Calculated substitution energy and distance to the site's neighbours of oxygen-doped crystals

We consider here 9 oxygen-doped crystals, whose substitution energy and distance to the site's neighbours were computed with SevenNet-l3i5 in SevenNet 0.13.0 and are listed in the table that follows.

```
crystal      crystal structure                                                            defect  substitution energy (eV)  mean distance to neighbours (Å)
Na3N                    P6/mmm                                         O-doped, cell of 32 atoms                     -4.03                           2.5528
Ca2HN                    P-3m1                                         O-doped, cell of 36 atoms                     -3.85                           2.4396
In2AsN                    P3m1                                         O-doped, cell of 36 atoms                     -2.58                           2.4188
ZrHfN2                  P4/mmm  O-doped, +1% biaxial strain in the (001) plane, cell of 32 atoms                     -1.27                           2.2906
Hf4InN3               P6_3/mmc                                         O-doped, cell of 48 atoms                     -1.10                           2.2740
AlF3                      R-3c                                         O-doped, cell of 32 atoms                      3.71                           1.8401
Si3N4                    I-43d                                         O-doped, cell of 28 atoms                     -0.60                           1.8343
C                      diamond                                         O-doped, cell of 54 atoms                      1.35                           1.7105
Ca3LiMgB3N6               R-3m                                         O-doped, cell of 28 atoms                     -2.23                           1.3127
```

- The extremes of distance to the site's neighbours are found in O-doped Na3N (2.5528 Å) and O-doped Ca3LiMgB3N6 (1.3127 Å).
- The distance to the site's neighbours and the substitution energy broadly move in opposite directions: where the one is larger, the other is usually lower.
- Compare O-doped AlF3 with O-doped Ca3LiMgB3N6: the distance to the site's neighbours is larger for O-doped AlF3 (1.8401 Å, against 1.3127 Å), whereas the substitution energy is higher (3.71 eV, against -2.23 eV).
- Consider O-doped AlF3 and O-doped Si3N4. Their distances to the site's neighbours are nearly equal, 1.8401 Å against 1.8343 Å, whereas their substitution energies, 3.71 eV against -0.60 eV, are not.